For 19 films with (001) faces, we calculated the mean nearest-neighbour distance and surface energy with MEAM, using LAMMPS 22 Jul 2025. The results are collected in the following table.

```
crystal,crystal structure,film,mean nearest-neighbour distance (Å),surface energy (J/m²)
Mo(001),bcc,7.9 Å,2.7240,2.9
Rh(001),fcc,13.2 Å,2.6870,2.9
Fe2Co3(001),I4/mmm,14.2 Å,2.4458,2.7
Pt2Mo(001),Immm,8.4 Å,2.6921,2.6
Ti(001),fcc,12.2 Å,2.8442,2.5
NbC(001),rock salt,9.0 Å,2.2134,2.5
Fe2Co(001),Fmmm,6.0 Å,2.4295,2.4
Co2Pd(001),Immm,11.9 Å,2.5495,2.1
Co(001),fcc,6.9 Å,2.4105,2.1
CoPt(001),Pmma,13.7 Å,2.5964,2.1
Ni(001),fcc,5.3 Å,2.4686,1.9
Ni3Pt(001),C2/c,5.5 Å,2.4970,1.9
Al4Ni3(001),C2/m,12.4 Å,2.4895,1.9
TiN(001),rock salt,8.4 Å,2.0762,1.8
Pd(001),fcc,21.3 Å,2.7394,1.7
AlN(001),rock salt,12.2 Å,2.0451,1.6
Al(001),fcc,10.1 Å,2.8600,0.8
Mg(001),fcc,15.8 Å,3.1814,0.8
Li(001),fcc,15.1 Å,3.0833,0.4
```

The mean nearest-neighbour distance is largest for Mg(001) (3.1814 Å) and smallest for AlN(001) (2.0451 Å). In this table, the mean nearest-neighbour distance and the surface energy show no clear relation. Mo(001) and Pd(001) have nearly the same mean nearest-neighbour distance (2.7240 Å and 2.7394 Å), but clearly different values of the surface energy: 2.9 J/m² and 1.7 J/m².